## Computed density and Debye temperature of crystals of four elements

We ran PBEsol calculations in VASP on 8 crystals of four elements, and the table shows the resulting density and Debye temperature.

| crystal | density (g/cm³) | elastic Debye temperature (K) |
|---|---|---|
| SiGe2PbO8 (Cmmm) | 7.0 | 603.1 |
| Mg3ZnSi2O8 (P-3m1) | 3.7 | 580.1 |
| AlGaCu2O4 (Pnnm) | 5.7 | 537.3 |
| Al2Cu3RhO6 (C2/m) | 5.9 | 524.9 |
| Ca12Si3SnO4 (Im-3m) | 3.0 | 497.3 |
| Ta2NbVC2 (P3m1) | 11.3 | 465.1 |
| LuYMgAl (F-43m) | 5.6 | 300.5 |
| Zn4TeSeS2 (P-42m) | 5.0 | 286.3 |

Looking at the density, the values span from 3.0 g/cm³ for Ca12Si3SnO4 to 11.3 g/cm³ for Ta2NbVC2. The Debye temperature does not follow the density in any recognisable pattern across this set. AlGaCu2O4 and LuYMgAl match closely in density (5.7 g/cm³ versus 5.6 g/cm³) but are well apart in Debye temperature, where AlGaCu2O4 has 537.3 K and LuYMgAl has 300.5 K. Taken as a group, the 5 crystals that contain oxygen have a mean density of 5.1 g/cm³, the others one of 7.3 g/cm³.